Computed defect formation energy and maximum shift of a host atom for sodium vacancies in crystals that contain sulfur

The following table gives the defect formation energy and maximum shift of a host atom for 8 sodium vacancies in crystals that contain sulfur. Every entry is the result of a PBEsol calculation performed with VASP 6.6.1.

```
crystal	crystal structure	defect	defect formation energy (eV)	max. shift of a host atom (Å)
Na2SO4	Cmcm	Na vacancy (6-fold site), cell of 27 atoms	4.814	0.50
Na6LiAgS4	C2/m	Na vacancy (4-fold site), cell of 23 atoms	3.172	0.76
NaBiSeS	R3m	Na vacancy, cell of 27 atoms	2.941	0.09
Na2Be3S4	P-6m2	Na vacancy (12-fold site), cell of 26 atoms	2.672	0.09
Na2Cd3S4	P-43m	Na vacancy (site 1 of 2), cell of 35 atoms	2.220	0.11
NaCu4S4	P-3m1	Na vacancy, cell of 35 atoms	1.806	0.07
Na2S	Pnma	Na vacancy (3-fold site), cell of 23 atoms	1.205	0.26
Na4MnSN2	P4/mmm	Na vacancy (10-fold site), cell of 31 atoms	0.314	1.21
```

The maximum shift of a host atom ranges from 0.07 Å for the Na vacancy in NaCu4S4 to 1.21 Å for the Na vacancy in Na4MnSN2. Between maximum shift of a host atom and defect formation energy the table shows no evident connection.